Calculated densities of states near the Fermi level for crystals of two elements

Below are densities of states near the Fermi level of 10 crystals of two elements. None of the values is measured. They were computed in GPAW with LDA. Structure relaxation used a different method: r2SCAN. Mean atomic mass is derived from the formula. It is not an output of the calculations.

| crystal | structure | DOS within 0.2 eV of the Fermi level (states/eV per atom) | mean atomic mass (u) |
|---|---|---|---|
| AuSn4 | Ccce | 0.45 | 134.4 |
| HfPd3 | Cu3Au type | 0.28 | 124.4 |
| AlPt | P2_13 | 0.22 | 111.0 |
| HfSi | Pnma | 0.23 | 103.3 |
| GaCd | Pnma | 0.36 | 91.1 |
| Cu2Sb | P4/nmm | 0.30 | 83.0 |
| BiO2 | rutile | 0.38 | 80.3 |
| CoRu | NiAs type | 1.48 | 80.0 |
| Nb3Al5 | Pmmm | 0.56 | 51.7 |
| VS | Pnma | 0.95 | 41.5 |

For density of states near the Fermi level, CoRu leads with 1.48 states/eV per atom. AlPt comes last with 0.22 states/eV per atom. The trend is negative. A higher mean atomic mass usually comes with a lower density of states near the Fermi level. AuSn4 and HfSi form an exception. AuSn4 has a higher mean atomic mass (134.4 u against 103.3 u). Its density of states near the Fermi level is higher all the same (0.45 states/eV per atom against 0.23 states/eV per atom). Compare BiO2 and CoRu. Their mean atomic masses are 80.3 u and 80.0 u, nearly equal. Their densities of states near the Fermi level are 0.38 states/eV per atom and 1.48 states/eV per atom, clearly apart.